Crystals that contain fluorine: calculated volume per atom and band gap

The table lists 8 crystals that contain fluorine with their volume per atom and band gap, calculated with PBE in the unnamed code.

```
crystal           volume per atom (Å³)  band gap (eV)
HF (CsCl type)                    6.19           0.00
Sr2HfF3 (P6/mmm)                 21.36           0.00
CaPb2F6 (C2/m)                   16.64           4.69
WF3 (C2/m)                       14.16           0.52
Na2BrF (R-3m)                    19.81           3.09
WCl4F2 (P-1)                     32.23           1.82
Al3Si2F (I4/mmm)                 19.65           0.00
Si3F2 (P-3m1)                    23.98           0.00
```

The volume per atom does not follow the band gap in any clear way here.